This table contains 8 crystals of space group Pnma. Their effective hole mass and mean nearest-neighbour distance were not taken from experiment but calculated with PBE in VASP.

| crystal | hole mass (mₑ) | mean nearest-neighbour distance (Å) |
|---|---|---|
| In2SiO5 | 3.849 | 1.8055 |
| WPb2O5 | 2.337 | 2.0579 |
| Mg2SiO4 | 2.210 | 1.7725 |
| AgSe | 1.427 | 2.5772 |
| ZrPbS3 | 0.883 | 2.5918 |
| PbAs2S4 | 0.853 | 2.4212 |
| CaZrS3 | 0.371 | 2.6103 |
| Bi2Te3 | 0.284 | 3.0024 |

Among the listed crystals, the mean nearest-neighbour distance of Bi2Te3 is largest and that of Mg2SiO4 is smallest, with 3.0024 Å and 1.7725 Å respectively. In general, a larger effective hole mass goes with a smaller mean nearest-neighbour distance in this table, although the relation does not hold for every pair. One deviation is found for In2SiO5 and Mg2SiO4. The effective hole mass is 3.849 mₑ for In2SiO5 and 2.210 mₑ for Mg2SiO4, while the mean nearest-neighbour distance is 1.8055 Å and 1.7725 Å, so the mean nearest-neighbour distance of In2SiO5 is larger despite its larger effective hole mass.